Results for crystals of space group C2/m: band gap, volume per atom and density

We calculated the band gap, volume per atom and density of 7 crystals of space group C2/m with r2SCAN, using the unnamed plane-wave code. The results are collected in the table.

| crystal | band gap (eV) | volume per atom (Å³) | density (g/cm³) |
|---|---|---|---|
| In2NiCu | 0.00 | 17.606 | 8.30 |
| Co3Pt2Si10 | 0.00 | 13.779 | 6.81 |
| In2NiAu | 0.00 | 19.747 | 10.20 |
| Ti2NbN3 | 0.00 | 9.924 | 6.43 |
| Ni3Se4 | 0.00 | 16.622 | 7.02 |
| Co2CuBiO4 | 0.00 | 11.290 | 8.35 |
| In2NiAg | 0.00 | 19.705 | 8.35 |

The density was highest for In2NiAu (10.20 g/cm³) and lowest for Ti2NbN3 (6.43 g/cm³). In most cases, the crystals with the larger volume per atom also showed the higher density. Ni3Se4 and Co2CuBiO4 went against the tendency. The volume per atom was larger for Ni3Se4 (16.622 Å³) than for Co2CuBiO4 (11.290 Å³), while the density of Ni3Se4 (7.02 g/cm³) was lower than that of Co2CuBiO4 (8.35 g/cm³). Density is the mean atomic mass divided by the volume per atom. With mass in u and volume in Å³, the quotient times 1.6605 gives g/cm³. We split the table into the 3 crystals that contain indium and the rest. Their mean densities were 8.95 g/cm³ and 7.15 g/cm³.